Below are Debye temperature and elastic constant C11 of 8 crystals that contain oxygen. All values were calculated with BLYP using SIESTA 5.4.2.

```
crystal                    elastic Debye temperature (K)  C11 (GPa)
NaTaO3 (cubic perovskite)                            580        422
KTaO3 (cubic perovskite)                             589        392
TaAgO3 (cubic perovskite)                            458        389
WO3 (P6/mmm)                                         555        363
WO3 (P4/nmm)                                         475        318
LaGa2BiO6 (R3)                                       380        220
ScGa2BiO6 (R3)                                       380        216
TiSiO4 (F-43m)                                       453        128
```

The elastic constant C11 is highest for NaTaO3 at 422 GPa and lowest for TiSiO4 at 128 GPa. Crystals with a higher Debye temperature mostly have a higher elastic constant C11 as well. The trend breaks for TiSiO4 and LaGa2BiO6. Although the Debye temperature of TiSiO4 is higher, at 453 K against 380 K, its elastic constant C11 of 128 GPa is lower than the 220 GPa of LaGa2BiO6.